The table below gives the band gaps of 13 crystals of space group C2/m, as calculated with GLLB-SC in GPAW 26.7.0. The calculations were done on structures that had previously been relaxed with LDA. The column with the mean atomic mass is given by the formula alone and is not a calculated result.

```
crystal	band gap (eV)	mean atomic mass (u)
Si3GeO8	6.727	23.7
Si3SnO8	6.278	27.6
YSc3In2N6	2.131	44.8
TiO2	5.126	26.6
Pb4Te2SeS	0.972	149.4
Sc3AlIn2N6	2.613	39.6
Al2O3	8.257	20.4
AlInCu2O4	2.360	41.6
Pb3TeSe2	0.687	151.2
ScInCu2O4	2.754	43.9
HfSi3O8	6.625	32.6
Sc3GaIn2N6	1.534	43.2
Ga2O3	4.872	37.5
```

Where the mean atomic mass is higher, the band gap is mostly smaller. An exception is seen with ScInCu2O4 and AlInCu2O4: ScInCu2O4 has the higher mean atomic mass (43.9 u against 41.6 u), yet its band gap (2.754 eV) is larger than that of AlInCu2O4 (2.360 eV). Of all crystals listed, Al2O3 has the largest band gap, at 8.257 eV, and Pb3TeSe2 the smallest, at 0.687 eV.